The Poisson's ratio, longitudinal speed of sound, bulk modulus and formation energy of 10 crystals that contain europium were obtained from MACE-MPA-0 calculations run in MACE, and the results are tabulated here.

```
crystal      structure  Poisson's ratio  longitudinal speed of sound (km/s)  bulk modulus (GPa)  formation energy (eV/atom)
Eu3LuCd2Hg2      P-4m2           0.2731                               2.680               38.04                       −0.42
SrEuGa8           C2/m           0.2956                               3.363               43.04                       −0.44
Eu3In4Pd4        I-43m           0.3947                               3.210               62.74                       −0.60
Eu3Zn6As5P        P31m           0.2796                               4.006               60.73                       −0.70
Eu3Zn6As4P2       C2/m           0.2755                               4.086               61.45                       −0.71
EuRh2SiAs         Cmcm           0.2702                               4.216               87.52                       −0.95
Eu2Rh4Si3As       Amm2           0.2482                               4.532               92.81                       −0.98
Eu2TeS          P4/mmm           0.2366                               3.504               41.83                       −1.81
SrEuTeSe           R3m           0.2326                               3.611               39.02                       −1.89
LaEuO3            P3m1           0.3416                               4.601              101.69                       −3.22
```

In most cases, a higher longitudinal speed of sound went with a lower formation energy. One counterexample was Eu3Zn6As4P2, whose longitudinal speed of sound of 4.086 km/s was higher than that of Eu2TeS, at 3.504 km/s. Its formation energy, −0.71 eV/atom, was nevertheless higher than the −1.81 eV/atom found for Eu2TeS.